Crystals of three elements compared by elastic constant C44, bulk modulus and transverse speed of sound

The values of elastic constant C44, bulk modulus and transverse speed of sound in this table are calculated, not measured. They come from PET-OMAD-S runs in UPET for 11 crystals of three elements.

```
crystal,structure,C44 (GPa),bulk modulus (GPa),transverse speed of sound (km/s)
Ca2AsCl,R-3m,25,35.6,2.8
MgNi3C,Pm-3m,51,183.8,3.4
TaSiAs,P4/nmm,99,162.3,3.1
LiHfGa,P-6m2,49,82.7,2.4
Al5As2P3,I-4m2,52,76.8,3.7
TaZnSb2,R3m,1,44.5,0.5
InAg6Si,P4/mmm,31,104.0,1.5
LuInCu2,Heusler,49,94.8,1.9
AlRu2Mo,Heusler,125,251.7,3.0
ZrFe2Si2,I4/mmm,96,182.0,3.6
RbCu4S3,P4/mmm,20,48.6,1.9
```

The transverse speed of sound is highest for Al5As2P3, with 3.7 km/s. It is lowest for TaZnSb2, with 0.5 km/s. Sorting by elastic constant C44 roughly sorts by transverse speed of sound in the same direction. The match is not exact. AlRu2Mo has a higher elastic constant C44 than Al5As2P3, at 125 GPa against 52 GPa. Yet its transverse speed of sound is lower, at 3.0 km/s against 3.7 km/s. Split the table into the 3 crystals that contain arsenic and the rest. The mean transverse speed of sound is 3.2 km/s for the first group and 2.3 km/s for the second.